The table below gives the density of states near the Fermi level, basal-plane product of resistivity and mean free path, Drude plasma energy and density for 16 crystals of space group I4/mmm. All values were obtained from PBE calculations carried out in VASP.

```
crystal	DOS within 0.2 eV of the Fermi level (states/eV per atom)	basal-plane product of resistivity and mean free path (×10⁻¹⁶ Ω m²)	Drude plasma energy (eV)	density (g/cm³)
W4Mo	0.49	8.03	7.4	17.158
YPd2Si2	0.50	15.14	5.3	6.908
YOs2Si2	0.59	14.02	4.7	10.340
LaNi2Si2	0.76	12.68	4.5	6.314
YNi2P2C	0.51	11.53	4.4	5.744
Al2CoNi2	0.52	10.53	4.4	6.570
Ti2Pd	0.66	10.51	4.4	6.925
Al3Os2	0.40	12.04	4.3	10.979
SrRh2P2	0.65	12.79	4.2	6.326
TaNi2	0.45	12.52	4.1	12.450
CaCo2P2	0.54	14.61	4.0	5.136
YGa2Ni2C	0.46	15.83	4.0	6.447
LaNi2P2	0.39	17.36	3.9	6.812
Sc2BC2	0.38	20.88	3.8	3.475
LaCo2B2	0.44	16.61	3.8	6.970
ZrHf2C3	0.14	32.96	3.1	10.540
```

For the majority of entries, a crystal whose Drude plasma energy is higher than that of another has a smaller basal-plane product of resistivity and mean free path. Comparing YPd2Si2 and Al3Os2 shows a deviation from this behaviour, since YPd2Si2 combines a higher Drude plasma energy (5.3 eV against 4.3 eV) with a basal-plane product of resistivity and mean free path that is larger (15.14 ×10⁻¹⁶ Ω m² against 12.04 ×10⁻¹⁶ Ω m²). Values of the Drude plasma energy span the interval between 3.1 eV, found for ZrHf2C3, and 7.4 eV, found for W4Mo. PBE usually gives volumes slightly larger than measured, and so densities slightly too low.